# A table of calculated distance to the site's neighbours and change in volume per atom for point defects in crystals that contain palladium

We calculated the distance to the site's neighbours and change in volume per atom of 17 point defects in crystals that contain palladium with SevenNet-0, using SevenNet, and collected the results in the table below.

| crystal | crystal structure | defect | mean distance to neighbours (Å) | change in volume (%) |
|---|---|---|---|---|
| PdPb2 | I4/mcm | Ag-doped, cell of 24 atoms | 3.064 | 1.148 |
| PdTe | NiAs type | In-doped, cell of 32 atoms | 3.023 | 2.140 |
| LaScPd6 | P4/mmm | In-doped, cell of 32 atoms | 2.898 | 1.144 |
| AuPd | R-3m | 25% Ag, +0.8% biaxial strain in the (0001) plane | 2.856 | -0.177 |
| NiCuPdSn | Pmmm | 25% Ag | 2.784 | 1.353 |
| PdSe | NiAs type | Au-doped, cell of 36 atoms | 2.776 | 0.722 |
| NiPd | R-3m | 12.5% Cd | 2.752 | 1.344 |
| Fe3Ni4Pd4Pt | Pm | 12.5% Ag | 2.733 | 1.111 |
| Zr2TiPdSi4 | Pm | 25% Ga | 2.716 | 3.532 |
| PdPtSi | I-4m2 | Ni-doped, +3% biaxial strain in the (001) plane, cell of 24 atoms | 2.679 | -0.704 |
| Pd2SiGe | Pmn2_1 | 25% Ga | 2.671 | -0.417 |
| ZrTi2PdSi4 | Pm | 6.25% Ge | 2.664 | 0.536 |
| NiPdGe2 | P2_1/m | 6.25% Ga | 2.613 | -0.040 |
| Fe3Co5Pd2 | P3m1 | 16.7% Al | 2.596 | 2.967 |
| Co2Ni3Pd | P3m1 | 16.7% Zn, −3% biaxial strain in the (0001) plane | 2.585 | 1.335 |
| PdTe2 | CdI2 type | P-doped, cell of 27 atoms | 2.409 | -0.322 |
| Rb2PdC2 | P-3m1 | P-doped, −0.75% biaxial strain in the (0001) plane, cell of 30 atoms | 1.588 | 2.041 |

Within this set of crystals, the distance to the site's neighbours showed no clear dependence on the change in volume per atom.